**A table of maximum zone-centre phonon frequency without LO shift, minimum optical phonon frequency and density for crystals of space group R32**

The values in the following table, the maximum zone-centre phonon frequency without LO shift, minimum optical phonon frequency and density of 11 crystals of space group R32, were obtained from MACE-MPA-0 calculations in MACE.

```
crystal      max. phonon at Γ, no LO shift (cm⁻¹)  min. optical phonon at Γ (cm⁻¹)  density (g/cm³)
Ba2Au3Sb3O8                                346.81                             −190              8.3
LaRu2BiO6                                  482.31                             −116              8.6
SnPbBi2O6                                  557.31                             −116              7.9
AlBiO3                                     609.69                               53              7.5
LaLu2YO6                                   635.26                             −171              7.8
PbGeO3                                     637.98                              −36              8.2
SrAl2B2Se7                                 689.62                              −73              3.2
Li3GaO3                                    698.77                             −290              2.3
VCrO3                                      699.95                              198              4.8
Lu2YAlO6                                   700.61                             −169              6.9
LuYAl2O6                                   753.72                              −48              6.7
```

On the whole, the density is lower where the maximum zone-centre phonon frequency without LO shift is higher, although the rule is not strict. Not every pair fits, however. Compared with SrAl2B2Se7, Lu2YAlO6 has the higher maximum zone-centre phonon frequency without LO shift, 700.61 cm⁻¹ against 689.62 cm⁻¹, and still its density of 6.9 g/cm³ is higher than the 3.2 g/cm³ of SrAl2B2Se7. LuYAl2O6 and Li3GaO3 also go against the tendency. With 753.72 cm⁻¹ for LuYAl2O6 and 698.77 cm⁻¹ for Li3GaO3, LuYAl2O6 has the higher maximum zone-centre phonon frequency without LO shift, and yet its density of 6.7 g/cm³ is higher than that of Li3GaO3 at 2.3 g/cm³. Looking at the phonon table, we read any negative frequency as an imaginary one, since that is how imaginary frequencies are recorded here, and conclude that the structure is not stable in this form.